# Values of maximum gap near the Fermi level, maximum shift of a host atom and defect formation energy for lithium interstitials in crystals that contain oxygen

Calculations with PBE in VASP yield the maximum gap near the Fermi level, maximum shift of a host atom and defect formation energy of the 10 lithium interstitials in crystals that contain oxygen in the table.

```
crystal    crystal structure                                                                      defect  max. gap near the Fermi level (eV)  max. shift of a host atom (Å)  defect formation energy (eV)
MgO                   I4/mmm  Li interstitial, −1.2% biaxial strain in the (001) plane, cell of 33 atoms                               4.604                            0.3                         5.383
ZrHfGe2O8                I-4                                           Li interstitial, cell of 25 atoms                               3.870                            0.2                         1.322
MgAl4CdO8              F-43m                                           Li interstitial, cell of 29 atoms                               3.341                            0.3                         2.805
ZnAl4CdO8              F-43m                                           Li interstitial, cell of 29 atoms                               2.924                            1.0                         2.141
Mg2ZnO3                 Immm                                           Li interstitial, cell of 31 atoms                               2.691                            0.4                         3.143
Ba2HfTiO6               Amm2                                           Li interstitial, cell of 31 atoms                               2.411                            0.4                         1.200
BaSrTi2O6               P4mm                                           Li interstitial, cell of 31 atoms                               2.140                            0.5                         0.855
MgZnO2                  P3m1                                           Li interstitial, cell of 33 atoms                               1.556                            0.1                         0.341
ZnO                 wurtzite                                           Li interstitial, cell of 37 atoms                               0.698                            0.2                        -0.195
AlInCu2O4               R-3m                                           Li interstitial, cell of 33 atoms                               0.283                            0.3                        -0.023
```

The defect formation energy and the maximum gap near the Fermi level tend to increase together across the table. An exception is the Li interstitial in Mg2ZnO3: its defect formation energy is higher than that of the Li interstitial in ZrHfGe2O8 (3.143 eV against 1.322 eV), yet its maximum gap near the Fermi level is smaller (2.691 eV against 3.870 eV). For the 4 crystals that contain magnesium, the defect formation energy averages 2.918 eV. The remaining crystals average 0.883 eV. All defects are taken as neutral, with energies for atoms exchanged with the pure elements.